Using Quantum ESPRESSO at the PBE level, we obtained the density of states near the Fermi level and formation energy of 8 crystals that contain carbon, as listed below. From the formula alone, the mean atomic mass is fixed, so it is not a computed result.

```
crystal	DOS within 0.2 eV of the Fermi level (states/eV per atom)	mean atomic mass (u)	formation energy (eV/atom)
Hf5C2N3 (C2/m)	0.227	95.85	-1.5002
Zr2Hf2C3N (R-3m)	0.171	73.68	-1.2034
Nb5CN4 (I4/m)	0.388	53.26	-0.9430
Nb4CN2 (I4/mmm)	0.474	58.81	-0.8876
MoC (P6_3/mmc)	0.346	53.98	-0.0934
La3V3Tl2C2 (P-4m2)	0.753	100.23	0.1226
TaRu3C4 (Cmmm)	0.651	66.53	0.5007
ZrC2 (I4_1/amd)	0.606	38.42	1.5611
```

Crystals with a higher density of states near the Fermi level tend to have a higher formation energy as well. For La3V3Tl2C2 and ZrC2, the trend does not hold: the density of states near the Fermi level is 0.753 states/eV per atom for La3V3Tl2C2 and 0.606 states/eV per atom for ZrC2, whereas the formation energy is 0.1226 eV/atom and 1.5611 eV/atom, respectively, so the formation energy of La3V3Tl2C2 is lower. A mean density of states near the Fermi level of 0.315 states/eV per atom is found for the 4 crystals that contain nitrogen, and one of 0.589 states/eV per atom for all others.